Calculations with PBEsol+SOC in GPAW 26.7.0 gave the Fermi velocity and density of states near the Fermi level of 6 crystals that contain zirconium shown in the table. Before the property calculations, each structure was relaxed with PBEsol. Mean atomic mass is derived from the formula, not from the calculations.

```
crystal  structure  mean Fermi velocity (×10⁵ m/s)  mean atomic mass (u)  DOS within 0.2 eV of the Fermi level (states/eV per atom)
Zr2BC        P-3m1                             5.2                    51                                                       0.41
Zr2CN        P-3m1                             4.9                    52                                                       0.34
ZrN      NiAs type                             4.6                    53                                                       0.37
ZrNb3         Cmmm                             3.6                    92                                                       1.59
Zr2PC        P-3m1                             3.2                    56                                                       0.59
ZrNi          Cmcm                             3.1                    75                                                       0.69
```

The largest value of Fermi velocity belongs to Zr2BC (5.2 ×10⁵ m/s), the smallest to ZrNi (3.1 ×10⁵ m/s). Crystals with a higher mean atomic mass tend to have a lower Fermi velocity. ZrNb3 departs from the tendency relative to Zr2PC: mean atomic mass 92 u against 56 u, Fermi velocity 3.6 ×10⁵ m/s against 3.2 ×10⁵ m/s. Its Fermi velocity is thus higher although its mean atomic mass is higher.